# Computed work function, surface energy, mean nearest-neighbour distance and band gap of films that contain yttrium

The table below collects the work function, surface energy, mean nearest-neighbour distance and band gap of 12 films that contain yttrium, all of which were calculated at the PBE level with VASP 6.6.1.

```
crystal         crystal structure    film  work function (eV)  surface energy (J/m²)  mean nearest-neighbour distance (Å)  band gap (eV)
YSc2Al2N5(100)               C2/m   4.6 Å                 4.9                  2.635                                 1.91            0.0
Y2Sc3N5(100)                 C2/m   4.8 Å                 3.7                  2.885                                 2.07            0.0
YFe2B2(100)                I4/mmm   7.2 Å                 4.3                  2.389                                 2.08            0.0
YIn2N3(001)                  Immm  19.9 Å                 4.8                  1.899                                 2.32            0.0
YInN2(110)                 P4/mmm   7.2 Å                 3.7                  0.802                                 2.35            0.0
YNi(001)                     Pnma   8.2 Å                 3.1                  1.295                                 2.62            0.0
YZn4Au(11-20)              P6/mmm   6.6 Å                 4.1                  0.989                                 2.73            0.0
YGa2(11-20)                P6/mmm   6.3 Å                 4.2                  1.193                                 2.73            0.0
YAs(001)                rock salt   5.8 Å                 3.9                  0.648                                 2.87            0.0
Y2GaSn2As(010)               Amm2   4.4 Å                 3.3                  0.645                                 2.88            0.0
Y3Al2(100)               P4_2/mnm   4.1 Å                 3.2                  1.223                                 2.97            0.0
YMg(110)                CsCl type  16.1 Å                 3.6                  0.967                                 3.26            0.0
```

In most of these crystals a higher surface energy is matched by a smaller mean nearest-neighbour distance, although this holds as a tendency rather than a rule. One departure from the trend concerns Y3Al2(100) and YInN2(110). Although the surface energy of Y3Al2(100) is higher, at 1.223 J/m² compared with 0.802 J/m², its mean nearest-neighbour distance is larger, 2.97 Å against 2.35 Å.

The 4 crystals that contain nitrogen have a mean surface energy of 2.055 J/m², compared with 1.169 J/m² for the remainder. The highest surface energy in the set belongs to Y2Sc3N5(100) (2.885 J/m²), and the lowest to Y2GaSn2As(010) (0.645 J/m²).